We start from a table of 9 crystals that contain tellurium. For each one it gives the minimum direct gap and effective electron mass, as calculated with GLLB-SC in GPAW 26.7.0. The crystal structures used here had been relaxed beforehand with PBEsol.

| crystal | structure | minimum direct gap (eV) | electron mass (mₑ) |
|---|---|---|---|
| Zn5HgTe5S | Cm | 1.11 | 0.12 |
| CdHgSnTe4 | I-4 | 0.50 | 0.05 |
| Be2Cd4Te5Se | Pmm2 | 1.86 | 0.16 |
| Mg3Te2S | P3m1 | 3.65 | 0.27 |
| Pb3TeSeS | I4mm | 0.82 | 0.30 |
| SnPb2TeSe2 | I4mm | 0.45 | 0.31 |
| CaZnTeSe | R3m | 2.59 | 0.15 |
| ZnTe | P6_3mc | 2.12 | 0.11 |
| Cd4Pb2Te3Se3 | P3m1 | 1.23 | 0.29 |

Knowing the minimum direct gap of a crystal here tells us little about its effective electron mass. The largest effective electron mass in the table is that of SnPb2TeSe2, at 0.31 mₑ. At the other end stands CdHgSnTe4, with 0.05 mₑ. Of the crystals in the table, 3 contain lead. Their mean effective electron mass is 0.30 mₑ, compared with 0.14 mₑ for all the others.